# Comparing selenium vacancies by maximum shift of a host atom, gap between filled and empty levels and outward shift of the neighbours

Here are 11 selenium vacancies with their maximum shift of a host atom, gap between filled and empty levels and outward shift of the neighbours. Every value comes from a PBEsol calculation run in VASP.

| crystal | crystal structure | defect | max. shift of a host atom (Å) | gap between filled and empty levels (eV) | mean outward shift of neighbours (Å) |
|---|---|---|---|---|---|
| K6MnSe4 | P6_3mc | Se vacancy (7-fold site), cell of 43 atoms | 0.128 | 0.0 | 0.13 |
| NaPt2Se3 | P6_3mc | Se vacancy (site 1 of 2), cell of 23 atoms | 0.488 | 0.0 | -0.18 |
| Pb4TeSe3 | R-3m | Se vacancy (site 2 of 2), cell of 31 atoms | 0.137 | 0.0 | -0.06 |
| BiSb3Se6 | – | Se vacancy (site 1 of 6), sheet, cell of 19 atoms | 0.146 | 0.3 | -0.06 |
| BiSb3Te2Se4 | – | Se vacancy (site 3 of 4), sheet, cell of 19 atoms | 0.144 | 0.4 | -0.06 |
| CdSe2 | Pa-3 | Se vacancy, cell of 23 atoms | 0.335 | 0.6 | -0.34 |
| Mo4Se7S | – | Se vacancy (site 1 of 3), sheet, cell of 35 atoms | 0.103 | 1.1 | -0.02 |
| WSeS | – | Se vacancy, sheet, cell of 35 atoms | 0.137 | 1.3 | -0.04 |
| Zn3SeS2 | R3m | Se vacancy, cell of 23 atoms | 0.471 | 1.3 | -0.24 |
| Mg3Zn2CdSe6 | P3m1 | Se vacancy (site 2 of 6), cell of 35 atoms | 0.624 | 1.3 | -0.38 |
| MgZn3CdSe5 | Imm2 | Se vacancy (site 2 of 5), cell of 29 atoms | 0.825 | 1.3 | -0.21 |

No crystal in the table exceeds the outward shift of the neighbours of the Se vacancy in K6MnSe4, at 0.13 Å, and none falls below that of the Se vacancy in Mg3Zn2CdSe6, at -0.38 Å. There is a clear tendency here for a larger outward shift of the neighbours to come with a smaller maximum shift of a host atom. Not every crystal fits. The Se vacancy in NaPt2Se3 has an outward shift of the neighbours of -0.18 Å and the Se vacancy in CdSe2 one of -0.34 Å, so the outward shift of the neighbours of the Se vacancy in NaPt2Se3 is larger. Yet the maximum shift of a host atom of the Se vacancy in NaPt2Se3 is larger: 0.488 Å against 0.335 Å. On average, the outward shift of the neighbours is -0.31 Å for the 3 crystals that contain cadmium and -0.07 Å for the others.